## Fermi velocity, density of states near the Fermi level and density across crystals of two elements

For 13 crystals of two elements the table gives Fermi velocity, density of states near the Fermi level and density, each value calculated at the PW91 level with Quantum ESPRESSO.

| crystal | structure | mean Fermi velocity (×10⁵ m/s) | DOS within 0.2 eV of the Fermi level (states/eV per atom) | density (g/cm³) |
|---|---|---|---|---|
| VAl3 | I4/mmm | 2.1 | 0.205 | 3.7 |
| HfN | WC type | 3.4 | 0.787 | 13.2 |
| NbN | zinc blende | 3.8 | 0.691 | 6.6 |
| TaP | WC type | 4.1 | 0.153 | 11.0 |
| SiC | rock salt | 5.0 | 0.151 | 4.0 |
| ScBi | rock salt | 6.0 | 0.196 | 7.7 |
| ScSb | rock salt | 6.5 | 0.180 | 5.5 |
| AuPt | WC type | 6.8 | 0.537 | 19.5 |
| ScS | rock salt | 7.1 | 0.543 | 3.6 |
| TaSi2 | I4/mmm | 7.6 | 0.283 | 8.8 |
| SrTl | CsCl type | 7.7 | 0.589 | 7.1 |
| YSe | rock salt | 8.1 | 0.521 | 5.8 |
| SiC | WC type | 10.7 | 0.292 | 3.6 |

Sorting by density leaves the Fermi velocities scattered, so for this set there is no clear link between them. If you split the table, the 3 crystals that contain silicon come to a mean Fermi velocity of 7.8 ×10⁵ m/s, and the rest to 5.6 ×10⁵ m/s.